Calculations with HSE06 in VASP supplied the maximum atomic spin moments of the 10 crystals of three elements shown in the table. Before these calculations, the structures had been relaxed using rVV10. Mean atomic masses in the table follow from the formulas and are not outputs of the calculations.

<table>
<tr><th>crystal</th><th>structure</th><th>max. spin moment of an atom (μB)</th><th>mean atomic mass (u)</th></tr>
<tr><td>MnGa2S4</td><td>P-3m1</td><td>4.48</td><td>46</td></tr>
<tr><td>Ga2CoS4</td><td>P-3m1</td><td>1.24</td><td>47</td></tr>
<tr><td>VSnS4</td><td>P2/m</td><td>1.38</td><td>50</td></tr>
<tr><td>CrSBr</td><td>Pmmn</td><td>3.13</td><td>55</td></tr>
<tr><td>ZnCoSe2</td><td>P-4m2</td><td>2.56</td><td>71</td></tr>
<tr><td>CdCoSe2</td><td>P-4m2</td><td>2.62</td><td>82</td></tr>
<tr><td>CrSiTe3</td><td>R-3</td><td>3.48</td><td>93</td></tr>
<tr><td>ZnCoTe2</td><td>P-4m2</td><td>2.43</td><td>95</td></tr>
<tr><td>V2Ge2Te5</td><td>P-3m1</td><td>2.12</td><td>98</td></tr>
<tr><td>VSnTe4</td><td>P2/m</td><td>1.90</td><td>113</td></tr>
</table>

In these crystals, the mean atomic mass and the maximum atomic spin moment do not appear to be related in any clear way. Of the entries, 3 contain vanadium. Their maximum atomic spin moment averages 1.80 μB, against 2.85 μB for the others. Of all entries, the largest maximum atomic spin moment belongs to MnGa2S4 (4.48 μB) and the smallest maximum atomic spin moment to Ga2CoS4 (1.24 μB).